# Band gap, formation energy and volume per atom of crystals that contain fluorine

For this exercise we computed the band gap, formation energy and volume per atom of 10 crystals that contain fluorine with PBEsol, using the unnamed plane-wave code, and collected the results in the following table.

| crystal | structure | band gap (eV) | formation energy (eV/atom) | volume per atom (Å³) |
|---|---|---|---|---|
| Ag2F | CdI2 type | 0.00 | -0.664 | 14.4 |
| Ag2F3 | R-3c | 0.00 | -0.969 | 15.0 |
| Li2TaNbP2F2 | P-6m2 | 0.00 | -1.100 | 13.3 |
| HgPbF3 | R3c | 0.00 | -1.622 | 17.2 |
| Na2ClF | P4/mmm | 5.18 | -2.149 | 18.0 |
| BaAsF | Cmcm | 0.00 | -2.369 | 23.2 |
| SnF3 | Fm-3m | 2.72 | -2.409 | 20.5 |
| KNaMnF4 | I4mm | 1.58 | -2.497 | 15.2 |
| CsCrF4 | P-62m | 0.71 | -2.749 | 17.0 |
| LiBF4 | Cmcm | 8.52 | -2.979 | 11.0 |

If you plot the band gap against the formation energy, most points follow a falling trend, so a higher formation energy usually means a smaller band gap. Not every pair follows the trend. Compare Na2ClF and CsCrF4: the formation energy is -2.149 eV/atom for Na2ClF and -2.749 eV/atom for CsCrF4, while the band gap is 5.18 eV and 0.71 eV, so here the band gap is larger for the crystal whose formation energy is higher. Of all the crystals here, Ag2F has the highest formation energy (-0.664 eV/atom), while LiBF4 has the lowest (-2.979 eV/atom).

Keep in mind that PBEsol usually gives band gaps smaller than those found in measurements.